**Calculated minimum optical phonon frequency, effective hole mass and maximum zone-centre phonon frequency without LO shift of crystals that contain silicon**

The table lists the calculated minimum optical phonon frequency, effective hole mass and maximum zone-centre phonon frequency without LO shift of 9 crystals that contain silicon, obtained with GFN1-xTB in tblite.

```
crystal	min. optical phonon at Γ (cm⁻¹)	hole mass (mₑ)	max. phonon at Γ, no LO shift (cm⁻¹)
Si5Ge6Sn (Pm)	37.29	0.159	344.1
SiGe (P2_1/m)	68.05	0.172	429.3
Si3Ge2 (C2/m)	72.41	0.204	434.8
Si4SnC5 (I-4m2)	119.63	0.791	791.1
Si5PbC6 (P31m)	140.17	1.016	803.0
TiSi4C5 (P3m1)	99.71	1.238	798.4
Si2PbN4 (P2_1/m)	54.73	1.350	930.2
Si5PbN8 (I-4)	122.40	1.681	884.6
Si5GeN8 (Pm)	123.79	1.837	857.8
```

Crystals with a higher maximum zone-centre phonon frequency without LO shift generally have a larger effective hole mass. Although the maximum zone-centre phonon frequency without LO shift of Si2PbN4 is higher than that of Si5GeN8 (930.2 cm⁻¹ against 857.8 cm⁻¹), its effective hole mass is smaller (1.350 mₑ against 1.837 mₑ). The largest effective hole mass, 1.837 mₑ, belongs to Si5GeN8, the smallest, 0.159 mₑ, to Si5Ge6Sn.